## Band gap and surface energy in films that contain selenium, calculated values

Each row gives one of 14 films that contain selenium, with the band gap and surface energy calculated with PBE in VASP 6.6.1.

```
crystal	crystal structure	film	band gap (eV)	surface energy (J/m²)
Pb3SeS2(100)	Imm2	4.3 Å	1.7	0.16
Mg3HgSeS3(11-20)	P3m1	10.3 Å	1.8	0.40
ZnCd3Te2Se2(11-20)	P3m1	11.1 Å	1.3	0.10
Ge2Sn2Te3Se(010)	Cm	4.3 Å	0.7	0.15
InAgSe2(110)	I-42d	8.8 Å	1.0	0.26
SiSe2(110)	I-42d	10.6 Å	1.9	0.45
MgZn4Te4Se(100)	Imm2	6.5 Å	1.4	0.27
Zn2CdSeS2(100)	Imm2	8.0 Å	1.9	0.31
Zn2CdSe2S(010)	Cm	6.1 Å	1.8	0.33
PdSe2(001)	Pa-3	12.5 Å	0.0	0.21
Mg2SeS(11-20)	P3m1	10.3 Å	2.9	0.47
Pb2SeS(110)	P4/mmm	9.2 Å	0.8	0.23
MgCd3Te2Se2(11-20)	P3m1	6.8 Å	1.8	0.23
Mg3Se2S(11-20)	P3m1	4.2 Å	3.2	0.39
```

The surface energy ranges from 0.10 J/m² for ZnCd3Te2Se2(11-20) to 0.47 J/m² for Mg2SeS(11-20). As a rule, the surface energy is higher where the band gap is larger, with some exceptions.

Pb3SeS2(100) has a larger band gap than InAgSe2(110) (1.7 eV against 1.0 eV). Its surface energy, at 0.16 J/m², is nevertheless lower than the 0.26 J/m² of InAgSe2(110). ZnCd3Te2Se2(11-20) and PdSe2(001) form a further exception: ZnCd3Te2Se2(11-20) has the larger band gap (1.3 eV against 0.0 eV), yet its surface energy is lower than that of PdSe2(001) (0.10 J/m² against 0.21 J/m²). Averaged over the 4 crystals that contain tellurium, the surface energy is 0.19 J/m², against 0.32 J/m² for the rest.